Calculated values of the density and lattice parameter a are presented for 14 crystals with the antifluorite structure. The calculations were carried out with VASP at the r2SCAN level.

| crystal | density (g/cm³) | a (Å) |
|---|---|---|
| In2Sb | 5.80 | 7.38 |
| Li2S | 1.66 | 5.68 |
| Al2O | 2.63 | 5.61 |
| Mg2C | 2.54 | 5.41 |
| Al2Au | 7.70 | 6.00 |
| Tl2I | 6.51 | 8.18 |
| Te2Br | 5.65 | 7.33 |
| K2Br | 1.94 | 8.15 |
| Hf2Si | 10.37 | 6.27 |
| Mg2Si | 2.01 | 6.33 |
| Zn2Co | 7.27 | 5.58 |
| Si2Sb | 4.15 | 6.58 |
| Si2Sn | 4.16 | 6.54 |
| In2Au | 9.92 | 6.59 |

The largest lattice parameter a in the table belongs to Tl2I (8.18 Å), and the smallest to Mg2C (5.41 Å). No clear relationship between the density and the lattice parameter a emerges from this table.